**The maximum atomic spin moment and gap between filled and empty levels of point defects in crystals that contain sodium**

Calculations with PBE0@PBE in GPAW 26.7.0 give the maximum atomic spin moment and gap between filled and empty levels for each of the 9 point defects in crystals that contain sodium in the table. Before these calculations, the structures had been relaxed with PBEsol.

```
crystal,crystal structure,defect,max. spin moment of an atom (μB),gap between filled and empty levels (eV)
NaCl,Immm,"Te-doped, +0.75% biaxial strain in the (110) plane, cell of 32 atoms",0.342,2.0
Na2Zn2S3,P2_1/c,"Pb-doped, cell of 28 atoms",0.178,1.7
NaH3SO5,Cc,10% N,0.331,5.3
NaClO4,Cmcm,"Cl vacancy, cell of 35 atoms",0.503,2.1
K2Na3F5,R-3m,"H interstitial, cell of 31 atoms",0.252,5.2
Na3SbO3,I-43m,"Li interstitial, cell of 29 atoms",0.026,1.2
NaHO,Pbcm,"H vacancy, cell of 23 atoms",0.461,3.1
NaBH4,P4_2/nmc,"H vacancy, cell of 23 atoms",0.134,3.3
NaTaGeO5,C2/c,"Ta vacancy, cell of 31 atoms",0.693,2.4
```

The gap between filled and empty levels ranges from 1.2 eV for the Li interstitial in Na3SbO3 to 5.3 eV for NaH3SO5 with 10% N. The maximum atomic spin moment does not rise or fall with the gap between filled and empty levels in any consistent manner here. The 3 crystals that contain hydrogen have a mean gap between filled and empty levels of 3.9 eV. For the others, the mean is 2.4 eV.